# Defect formation energy and maximum shift of a host atom for a set of point defects in crystals that contain sulfur

All defect formation energy and maximum shift of a host atom values in the following table come from PBE+D3(BJ) calculations in VASP 6.6.1. The table covers 17 point defects in crystals that contain sulfur.

| crystal | crystal structure | defect | defect formation energy (eV) | max. shift of a host atom (Å) |
|---|---|---|---|---|
| ReMoS4 | Pmma | Mo-on-Re antisite, cell of 24 atoms | -1.82 | 0.087 |
| PtSeS | P3m1 | F interstitial, cell of 25 atoms | -1.01 | 0.126 |
| Pt3Te2Se3S | P3m1 | Se-on-Te antisite (site 2 of 2), cell of 36 atoms | -0.14 | 0.094 |
| NbMoS4 | Pmma | F interstitial, cell of 25 atoms | 0.12 | 0.139 |
| GeSeS | P3m1 | Se-on-S antisite (site 1 of 2), cell of 24 atoms | 0.24 | 0.025 |
| Mo2SeS3 | P-3m1 | Se-on-S antisite (site 2 of 3), cell of 36 atoms | 0.48 | 0.047 |
| PtSnSe3S | P3m1 | S interstitial, cell of 25 atoms | 1.51 | 0.462 |
| PtSnSe2S2 | P3m1 | Se-on-Pt antisite, cell of 24 atoms | 1.64 | 0.167 |
| HfPtSe3S | Pm | S-on-Pt antisite, cell of 24 atoms | 2.02 | 0.120 |
| TaMoSe2S2 | P3m1 | Se vacancy (next to 3 Ta), cell of 23 atoms | 2.51 | 0.331 |
| Sn2TeSeS2 | P3m1 | Sn vacancy (next to 3 S and 3 Se), cell of 23 atoms | 2.83 | 1.420 |
| Pt4Se5S3 | P3m1 | Pt vacancy (site 2 of 4), cell of 35 atoms | 3.08 | 0.206 |
| WMoS4 | P-6m2 | S vacancy (next to 3 Mo), cell of 23 atoms | 3.33 | 0.038 |
| Mo4Se3S5 | P3m1 | S vacancy (site 4 of 5), cell of 35 atoms | 3.35 | 0.078 |
| WMoSeS3 | P3m1 | S vacancy (site 1 of 3), cell of 23 atoms | 3.52 | 0.060 |
| TaMoS4 | P-6m2 | S-on-Mo antisite, cell of 24 atoms | 5.42 | 0.078 |
| NbSeS | P-6m2 | Nb vacancy (next to 6 S), cell of 23 atoms | 5.79 | 0.080 |

Sorting the table by maximum shift of a host atom does not bring the defect formation energy values into any recognizable order. The highest defect formation energy in the table belongs to the Nb vacancy in NbSeS (5.79 eV), the lowest to the Mo-on-Re antisite in ReMoS4 (-1.82 eV).